# Crystals of space group P-3m1 that contain silicon: calculated maximum zone-centre phonon frequency without LO shift, c-axis product of resistivity and mean free path and density of states near the Fermi level

For 10 crystals of space group P-3m1 that contain silicon I calculated the maximum zone-centre phonon frequency without LO shift, c-axis product of resistivity and mean free path and density of states near the Fermi level with PBEsol, running the calculations in the unnamed plane-wave code. The results are in the table that follows.

```json
[
  {"crystal": "Ru3Si2", "max. phonon at Γ, no LO shift (cm⁻¹)": 375.2, "c-axis product of resistivity and mean free path (×10⁻¹⁶ Ω m²)": 7.253, "DOS within 0.2 eV of the Fermi level (states/eV per atom)": 1.0},
  {"crystal": "Pd3Si2", "max. phonon at Γ, no LO shift (cm⁻¹)": 299.3, "c-axis product of resistivity and mean free path (×10⁻¹⁶ Ω m²)": 8.508, "DOS within 0.2 eV of the Fermi level (states/eV per atom)": 0.5},
  {"crystal": "Pt2Si3", "max. phonon at Γ, no LO shift (cm⁻¹)": 318.0, "c-axis product of resistivity and mean free path (×10⁻¹⁶ Ω m²)": 11.341, "DOS within 0.2 eV of the Fermi level (states/eV per atom)": 0.4},
  {"crystal": "Pt3Si2", "max. phonon at Γ, no LO shift (cm⁻¹)": 339.0, "c-axis product of resistivity and mean free path (×10⁻¹⁶ Ω m²)": 12.287, "DOS within 0.2 eV of the Fermi level (states/eV per atom)": 0.4},
  {"crystal": "LaSi2Ge2", "max. phonon at Γ, no LO shift (cm⁻¹)": 315.6, "c-axis product of resistivity and mean free path (×10⁻¹⁶ Ω m²)": 14.125, "DOS within 0.2 eV of the Fermi level (states/eV per atom)": 0.6},
  {"crystal": "SrMg2Si2", "max. phonon at Γ, no LO shift (cm⁻¹)": 282.7, "c-axis product of resistivity and mean free path (×10⁻¹⁶ Ω m²)": 15.005, "DOS within 0.2 eV of the Fermi level (states/eV per atom)": 0.9},
  {"crystal": "Ir3Si2", "max. phonon at Γ, no LO shift (cm⁻¹)": 388.4, "c-axis product of resistivity and mean free path (×10⁻¹⁶ Ω m²)": 15.447, "DOS within 0.2 eV of the Fermi level (states/eV per atom)": 0.2},
  {"crystal": "SrSi2Sn2", "max. phonon at Γ, no LO shift (cm⁻¹)": 271.1, "c-axis product of resistivity and mean free path (×10⁻¹⁶ Ω m²)": 59.764, "DOS within 0.2 eV of the Fermi level (states/eV per atom)": 0.3},
  {"crystal": "YAl2Si2", "max. phonon at Γ, no LO shift (cm⁻¹)": 381.5, "c-axis product of resistivity and mean free path (×10⁻¹⁶ Ω m²)": 95.071, "DOS within 0.2 eV of the Fermi level (states/eV per atom)": 0.3},
  {"crystal": "ZrSi2N3", "max. phonon at Γ, no LO shift (cm⁻¹)": 697.3, "c-axis product of resistivity and mean free path (×10⁻¹⁶ Ω m²)": 232.785, "DOS within 0.2 eV of the Fermi level (states/eV per atom)": 0.3}
]
```

The largest c-axis product of resistivity and mean free path in the table belongs to ZrSi2N3, at 232.785 ×10⁻¹⁶ Ω m², and the smallest to Ru3Si2, at 7.253 ×10⁻¹⁶ Ω m². As a tendency, the c-axis product of resistivity and mean free path falls as the density of states near the Fermi level rises in this table. SrMg2Si2 and Pt2Si3 go against this: with 0.9 states/eV per atom against 0.4 states/eV per atom, SrMg2Si2 has the higher density of states near the Fermi level, while its c-axis product of resistivity and mean free path (15.005 ×10⁻¹⁶ Ω m²) is larger than that of Pt2Si3 (11.341 ×10⁻¹⁶ Ω m²).